What follows is a table of minimum direct gaps for 11 crystals of space group P3m1, computed with LDA in FLEUR MaX-R8.1. Before these runs, all structures were relaxed with PBE. Mean atomic masses are taken from the formulas rather than calculated.

```
crystal	minimum direct gap (eV)	mean atomic mass (u)
LiAlO2	1.948	16.5
YAl3N4	2.517	28.2
Si4SnC5	2.186	29.1
Ga3AlN4	2.147	36.5
Li3LaAsP	0.836	44.3
LuAlO3	2.336	50.0
Li3LaSbP	0.948	52.1
Li3LaBiP	0.895	66.6
ZnCdSeS	0.469	72.2
Zn3Te2Se	0.332	88.4
TiZnBi2	0.686	132.8
```

Of all entries, YAl3N4 shows the largest minimum direct gap, 2.517 eV, and Zn3Te2Se the smallest, 0.332 eV. Crystals with a larger minimum direct gap mostly have a lower mean atomic mass, though not in every case. Not every crystal follows the trend. For LuAlO3 the minimum direct gap is 2.336 eV, larger than the 1.948 eV of LiAlO2, and still its mean atomic mass (50.0 u) is higher than that of LiAlO2 (16.5 u). For the 4 entries that contain aluminium, the mean minimum direct gap comes to 2.237 eV. The remaining crystals average 0.907 eV.